The maximum shift of a host atom and maximum gap near the Fermi level of point defects in crystals that contain scandium from calculation

Collected below are the maximum shift of a host atom and maximum gap near the Fermi level of 9 point defects in crystals that contain scandium, obtained from PBEsol calculations carried out with VASP.

| crystal | crystal structure | defect | max. shift of a host atom (Å) | max. gap near the Fermi level (eV) |
|---|---|---|---|---|
| Y2ScAlO6 | R-3 | Y vacancy, cell of 39 atoms | 0.367 | 4.442 |
| YScInN3 | P3m1 | Li interstitial, cell of 25 atoms | 0.247 | 1.241 |
| ScAlMgO4 | R3m | O vacancy (next to 1 Mg and 3 Sc), cell of 27 atoms | 0.195 | 2.414 |
| Sc2GaInO6 | R3 | Ga-on-In antisite, cell of 40 atoms | 0.182 | 3.220 |
| Sc2InN3 | Immm | N vacancy (site 1 of 2), +2.4% biaxial strain in the (001) plane, cell of 29 atoms | 0.164 | 0.887 |
| YScO3 | R3c | Sc-on-Y antisite, cell of 30 atoms | 0.151 | 4.279 |
| Sc3Al2N5 | C2/m | N vacancy (site 1 of 3), cell of 29 atoms | 0.126 | 0.381 |
| YSc2In2N5 | R-3m | N vacancy (next to 6 Sc), cell of 29 atoms | 0.120 | 0.835 |
| ScAl3C3 | P6_3/mmc | C vacancy (5-fold site), cell of 41 atoms | 0.106 | 0.537 |

A larger maximum shift of a host atom generally goes along with a larger maximum gap near the Fermi level in this table. A comparison of the Li interstitial in YScInN3 with the Sc-on-Y antisite in YScO3 runs the other way. With 0.247 Å against 0.151 Å, the maximum shift of a host atom of the Li interstitial in YScInN3 is larger, while its maximum gap near the Fermi level, 1.241 eV against 4.279 eV, is smaller. A mean maximum gap near the Fermi level of 3.589 eV holds for the 4 crystals that contain oxygen, and one of 0.776 eV for all other entries.